The table below lists the band gap and effective electron mass of 6 crystals that contain nitrogen, calculated with LAK in VASP 6.6.1. These values refer to structures relaxed beforehand with PBEsol. The mean atomic mass requires no calculation beyond the formula itself.

\begin{tabular}{lrrr}
\hline
crystal & band gap (eV) & mean atomic mass (u) & electron mass (mₑ) \\
\hline
Hf3SiGe2N8 (Pm) & 2.6 & 58.6 & 0.48 \\
Li4NF (I4\_1/a) & 2.8 & 10.1 & 0.52 \\
In3BN4 (Pm) & 0.6 & 51.4 & 0.12 \\
YIn5N6 (P2/m) & 0.9 & 62.3 & 0.12 \\
Y2GaN3 (P3m1) & 1.5 & 48.3 & 0.32 \\
YSc2InN4 (I4/mmm) & 1.2 & 43.7 & 0.37 \\
\hline
\end{tabular}

As a rule, though not without exceptions, a larger band gap goes together with a larger effective electron mass in this table. An exception is Y2GaN3: its band gap (1.5 eV) is larger than that of YSc2InN4 (1.2 eV), yet its effective electron mass (0.32 mₑ) is smaller than that of YSc2InN4 (0.37 mₑ). The 3 crystals that contain indium have a mean effective electron mass of 0.20 mₑ, against 0.44 mₑ for the others.